## Calculated values for point defects in crystals that contain selenium, distance to the site's neighbours and maximum gap near the Fermi level

This memo covers 16 point defects in crystals that contain selenium. Their distance to the site's neighbours and maximum gap near the Fermi level come from PBEsol calculations run in VASP and are given in the table that follows.

| crystal | crystal structure | defect | mean distance to neighbours (Å) | max. gap near the Fermi level (eV) |
|---|---|---|---|---|
| Be4Te3Se | P-43m | As-doped, cell of 32 atoms | 2.22 | 1.66 |
| CdSe | zinc blende | Al-doped, cell of 32 atoms | 2.44 | 0.50 |
| Zn3Cd3Se2S4 | P3m1 | Ga-doped, cell of 36 atoms | 2.46 | 0.89 |
| Zn3CdSeS3 | R3m | 8.33% Au | 2.48 | 1.03 |
| In2HgSe4 | I-4 | Au-doped, cell of 35 atoms | 2.57 | 0.34 |
| MgCd4Se4S | Imm2 | 12.5% As | 2.60 | 0.60 |
| Na3AsSe3 | R3c | Sn-doped, cell of 28 atoms | 2.62 | 1.22 |
| Zn3Te2Se | Cm | 5.56% Ga | 2.66 | 0.74 |
| MgZnSe2 | I-42d | In-doped, cell of 32 atoms | 2.72 | 1.38 |
| MgSc2Se4 | I4_1/amd | Cl-doped, cell of 28 atoms | 2.73 | 1.06 |
| MgCdSeS | Pmm2 | Sb-doped, cell of 24 atoms | 2.76 | 0.67 |
| Ge2SnTe2Se | P3m1 | Sb-doped, cell of 24 atoms | 2.77 | 0.22 |
| Sb4Te3Se3 | – | 25% Sn, sheet | 2.92 | 0.44 |
| Cd2SeS | P3m1 | 11.1% I | 2.98 | 0.67 |
| MgSe | zinc blende | I-doped, cell of 32 atoms | 2.98 | 2.38 |
| Pb6Te5Se | P2/m | S-doped, cell of 24 atoms | 3.08 | 0.41 |

The maximum gap near the Fermi level spans a range from 0.22 eV for Sb-doped Ge2SnTe2Se up to 2.38 eV for I-doped MgSe. In this table, maximum gap near the Fermi level and distance to the site's neighbours show no clear relation to each other.